Crystals of three elements: minimum optical phonon frequency, density and band gap

For 7 crystals of three elements, the table gives minimum optical phonon frequency, density and band gap. The values come from SOGGA11 calculations run in VASP 6.6.1.

```
crystal,min. optical phonon at Γ (cm⁻¹),density (g/cm³),band gap (eV)
Ba2AuP (Heusler),49.28,6.664,0.7
Sr2AuP (Heusler),64.18,5.942,0.6
V2SnC (P6_3/mmc),65.59,6.796,0.0
Ca2AuP (Heusler),71.63,5.354,0.4
ScInN2 (P4/nmm),121.94,6.430,0.7
InAlN2 (P-4m2),197.96,5.510,1.3
B3PN2 (Imm2),346.69,3.361,0.3
```

- As a rule, the entries with a higher minimum optical phonon frequency are those with a lower density.
- V2SnC and Ba2AuP go against this: V2SnC has the higher minimum optical phonon frequency of the two (65.59 cm⁻¹ against 49.28 cm⁻¹), yet its density is higher, 6.796 g/cm³ against 6.664 g/cm³.
- Averaged over the 3 crystals that contain nitrogen, the minimum optical phonon frequency is 222.20 cm⁻¹. The remaining crystals average 62.67 cm⁻¹.
- Ca2AuP 71.63 cm⁻¹, Sr2AuP 64.18 cm⁻¹, Ba2AuP 49.28 cm⁻¹: one element steps down its group, and the minimum optical phonon frequency goes down with each step.